I calculated the minimum direct gap, ionisation energy and mean nearest-neighbour distance of 8 single layers with PBEsol in GPAW and list the results in the table below.

| crystal | minimum direct gap (eV) | ionisation energy (eV) | mean nearest-neighbour distance (Å) |
|---|---|---|---|
| As2BrClO2 | 2.81 | 7.02 | 2.0968 |
| Hf2SnS6 | 1.52 | 6.50 | 2.5138 |
| Ga8Te2Se5S | 1.74 | 5.61 | 2.4585 |
| FePS3 | 0.35 | 4.92 | 2.1198 |
| ZrTiSnSe6 | 0.44 | 5.57 | 2.5899 |
| PbClF | 4.13 | 7.17 | 2.6748 |
| GaCl3 | 3.92 | 7.90 | 2.3737 |
| HgI2 | 1.95 | 6.15 | 2.8154 |

I observe a tendency for the minimum direct gap to increase along with the ionisation energy, with some exceptions. Compare Hf2SnS6 and Ga8Te2Se5S. The ionisation energy of Hf2SnS6 is higher (6.50 eV against 5.61 eV), but its minimum direct gap is smaller (1.52 eV against 1.74 eV), contrary to the tendency.